8 films that contain titanium, work function and density of states near the Fermi level. All values calculated with WC in GPAW. Geometry relaxation was done separately, with PBEsol.

```
crystal         crystal structure                     film  work function (eV)  DOS within 0.2 eV of the Fermi level (states/eV per atom)
TiGe2(100)                   Fddd                    8.7 Å               4.010                                                      0.634
Sc3Ti2N5(001)                   –  11 Å, Ti at the surface               3.086                                                      0.305
TiAl3(100)                 I4/mmm                    7.6 Å               4.366                                                      0.730
LiTiO2(001)                     –   8 Å, Ti at the surface               2.505                                                      0.232
TiAl2(010)                   Cmmm                   12.1 Å               4.288                                                      0.469
TiRh(11-20)               WC type                    7.1 Å               4.017                                                      1.502
Li2TiInO4(001)                  –   8 Å, In at the surface               3.494                                                      0.218
TiW(010)                     Cmmm                    6.8 Å               4.777                                                      1.543
```

Work function ranges from 2.505 eV for LiTiO2(001) to 4.777 eV for TiW(010). Work function and density of states near the Fermi level tend to rise together: where work function is larger, density of states near the Fermi level is mostly higher.

TiAl3(100) and TiRh(11-20) depart from this. The work function of TiAl3(100) is larger (4.366 eV against 4.017 eV), but its density of states near the Fermi level is lower (0.730 states/eV per atom against 1.502 states/eV per atom). Although TiGe2(100) and TiRh(11-20) are nearly equal in work function, at 4.010 eV and 4.017 eV, their density of states near the Fermi level differs clearly, at 0.634 states/eV per atom and 1.502 states/eV per atom.